**Films that contain germanium: mean nearest-neighbour distance, work function and density of states near the Fermi level**

The table holds calculated mean nearest-neighbour distance, work function and density of states near the Fermi level of 17 films that contain germanium. Method: rev-vdW-DF2. Program: CP2K 2026.2.

| crystal | crystal structure | film | mean nearest-neighbour distance (Å) | work function (eV) | DOS within 0.2 eV of the Fermi level (states/eV per atom) |
|---|---|---|---|---|---|
| Hf2Ge2BiSb(100) | – | 8 Å, Bi at the surface | 2.804 | 4.19 | 0.65 |
| Hf2Ge2SbAs(100) | – | 8 Å, As at the surface | 2.752 | 4.43 | 0.55 |
| HfTaNbGe6(001) | – | 14 Å, Hf at the surface | 2.694 | 4.14 | 0.54 |
| Hf2Nb3W3Si6Ge4(100) | – | 12 Å, Hf at the surface | 2.658 | 3.51 | 0.56 |
| Ti2SiGe(010) | – | 7 Å, Ge at the surface | 2.642 | 4.32 | 0.81 |
| TaPtWSi2Ge(100) | – | 8 Å, Pt at the surface | 2.641 | 5.06 | 0.67 |
| TiTaNbGe6(001) | – | 14 Å, Ti at the surface | 2.634 | 4.46 | 0.70 |
| Nb3V2W3Si6Ge4(100) | – | 12 Å, V at the surface | 2.631 | 4.29 | 0.66 |
| Ta2NbGe6(001) | – | 14 Å, Ta at the surface | 2.626 | 4.70 | 0.64 |
| MoSiGe(001) | – | 8 Å, Ge at the surface | 2.619 | 4.77 | 0.58 |
| TaNbWGe6(001) | – | 14 Å, W at the surface | 2.607 | 4.82 | 0.54 |
| Cu4GeSb(001) | – | 12 Å, Ge at the surface | 2.578 | 4.46 | 0.31 |
| PtGe2(100) | – | 12 Å, Ge at the surface | 2.493 | 4.90 | 0.54 |
| AlPt2Ge3(100) | – | 12 Å, Al at the surface | 2.484 | 4.46 | 0.54 |
| CuPt2Ge3(100) | – | 12 Å, Cu at the surface | 2.454 | 4.53 | 0.50 |
| Pt2SiGe(010) | Pmc2_1 | 18.1 Å | 2.431 | 4.85 | 0.41 |
| Ge3Pb3S2O10(010) | – | 10 Å, S at the surface | 2.031 | 6.06 | 0.20 |

The density of states near the Fermi level is highest for Ti2SiGe(010) (0.81 states/eV per atom) and lowest for Ge3Pb3S2O10(010) (0.20 states/eV per atom). Sorted by density of states near the Fermi level, the crystals show a mostly rising mean nearest-neighbour distance. A crystal with a higher density of states near the Fermi level usually has a larger mean nearest-neighbour distance.

Ta2NbGe6(001) does not follow this. Its density of states near the Fermi level is higher than that of HfTaNbGe6(001), 0.64 states/eV per atom against 0.54 states/eV per atom. Yet its mean nearest-neighbour distance is smaller: 2.626 Å against 2.694 Å. A further exception follows. TiTaNbGe6(001) has a higher density of states near the Fermi level than Hf2Ge2SbAs(100) (0.70 states/eV per atom against 0.55 states/eV per atom). Its mean nearest-neighbour distance is smaller (2.634 Å against 2.752 Å).